A table of change in volume per atom, distance to the site's neighbours and density of states near the Fermi level for point defects in crystals that contain nitrogen

The table below lists the change in volume per atom, distance to the site's neighbours and density of states near the Fermi level of 15 point defects in crystals that contain nitrogen, all calculated with r2SCAN in VASP 6.6.1.

```
crystal     crystal structure                      defect  change in volume (%)  mean distance to neighbours (Å)  DOS within 0.4 eV of the Fermi level (states/eV per atom)
B7P3N4                    R3m                       25% C                  1.17                            1.684                                                       0.09
NbN                   WC type                    5.56% Ta                 -0.03                            2.218                                                       0.10
AlBPN                    Pmm2                       25% C                  1.47                            1.672                                                       0.12
In3As2N                  P3m1   C-doped, cell of 24 atoms                 -0.23                            2.297                                                       0.14
MoN                  P6_3/mmc                      25% Na                  4.15                            2.428                                                       0.18
ZrHfCN                    R3m   B-doped, cell of 28 atoms                  0.84                            2.322                                                       0.23
Nb3AlCN3                 Pmm2   B-doped, cell of 32 atoms                  0.87                            2.196                                                       0.31
Zr5TiN6                 P-6m2                      20% Nb                 -2.27                            2.228                                                       0.31
HfTiN2                   Pmmn  Ge-doped, cell of 32 atoms                  1.25                            2.218                                                       0.32
Hf3TiN4                  Pmmm  Nb-doped, cell of 32 atoms                 -0.38                            2.265                                                       0.32
Zr3HfTi2N6               Amm2                     8.33% O                  0.15                            2.327                                                       0.36
TiTaCN                    R3m  Se-doped, cell of 28 atoms                  5.25                            2.496                                                       0.38
Hf3NbN4                 Pm-3m                      25% Se                 44.01                            2.967                                                       0.43
VWN2                     Imm2  Nb-doped, cell of 32 atoms                  1.52                            2.179                                                       0.48
Ti2NbVN4                 Pmmm                       25% H                 -1.97                            2.141                                                       0.53
```

At the top end of the density of states near the Fermi level range sits Ti2NbVN4 with 25% H with 0.53 states/eV per atom, and at the bottom end sits B7P3N4 with 25% C with 0.09 states/eV per atom. No clear pattern connects density of states near the Fermi level with distance to the site's neighbours across the table. The 6 crystals that contain titanium have a mean density of states near the Fermi level of 0.37 states/eV per atom. The rest average 0.23 states/eV per atom.